**Table of net spin moments per atom for crystals that contain silver**

For 10 crystals that contain silver, the net spin moments per atom were calculated with r2SCAN using the unnamed plane-wave code. The results are given in the table below. Prior to these calculations, the structures were relaxed with PBEsol. Unlike the other columns, the mean atomic mass was derived from the chemical formula rather than from the calculations.

| crystal | structure | net moment per atom (μB) | mean atomic mass (u) |
|---|---|---|---|
| Cr3AgN | P-4m2 | 0.000 | 55.6 |
| Co2Ni2Ag | R-3m | 1.025 | 68.6 |
| Co2CuAg | Cm | 0.893 | 72.3 |
| CoNiCu4Ag2 | P4/nmm | 0.246 | 73.4 |
| CoCu2Ag | P-6m2 | 0.465 | 73.5 |
| Co8CuAg2Ir | Pm | 1.272 | 78.6 |
| NiAg | I4_1/amd | 0.275 | 83.3 |
| Co2CuAg3Sn2 | Amm2 | 0.406 | 92.8 |
| CoCuAg4Sn2 | Pm | 0.181 | 98.9 |
| Eu6InAg | P-6m2 | 5.764 | 141.8 |

The largest net spin moment per atom in the set belonged to Eu6InAg, at 5.764 μB, while Cr3AgN had the smallest net spin moment per atom, at 0.000 μB. A comparison of the net spin moment per atom with the mean atomic mass revealed no systematic connection for these crystals. Whether all of these crystals can actually be made was not addressed by the calculations, and some of them exist only on paper.